This table summarizes calculated values of minimum optical phonon frequency, elastic constant C12 and longitudinal speed of sound for 9 crystals that contain tantalum. Each value comes from EAM, as implemented in LAMMPS 22 Jul 2025.

| crystal | structure | min. optical phonon at Γ (cm⁻¹) | C12 (GPa) | longitudinal speed of sound (km/s) |
|---|---|---|---|---|
| Ta3WMo2 | P4/mmm | 79.91 | 174.84 | 4.79 |
| Ta7Ni6 | R-3m | 31.92 | 123.32 | 3.75 |
| Ta2Mo5 | I4/mmm | 74.09 | 175.83 | 5.55 |
| Ta4W5 | P-3m1 | 88.63 | 178.56 | 4.66 |
| Ta7Cu6 | R-3m | 21.17 | 118.35 | 3.50 |
| TaMo2 | P-3m1 | 124.51 | 174.53 | 5.50 |
| Ta5Co11 | P4mm | 63.26 | 207.52 | 5.10 |
| Ta8Au | I4/mmm | 59.51 | 150.07 | 3.94 |
| TaCu2 | P6/mmm | -27.84 | 91.18 | 4.09 |

A higher minimum optical phonon frequency generally goes along with a higher longitudinal speed of sound in this set. Among the departures from this tendency is Ta7Ni6. Its minimum optical phonon frequency of 31.92 cm⁻¹ exceeds the -27.84 cm⁻¹ of TaCu2, whereas its longitudinal speed of sound (3.75 km/s) is lower than the 4.09 km/s found for TaCu2. Likewise, Ta4W5 has a higher minimum optical phonon frequency than Ta2Mo5 (88.63 cm⁻¹ and 74.09 cm⁻¹, respectively), but the longitudinal speed of sound of Ta4W5 is lower: 4.66 km/s, compared with 5.55 km/s for Ta2Mo5. In terms of longitudinal speed of sound, the table spans from Ta7Cu6, at 3.50 km/s, up to Ta2Mo5, at 5.55 km/s. The mean longitudinal speed of sound is 5.28 km/s among the 3 crystals that contain molybdenum and 4.17 km/s among the remaining ones. A negative entry in this table of phonon frequencies should be read as an imaginary frequency. Such a frequency indicates that the structure is not stable in this form.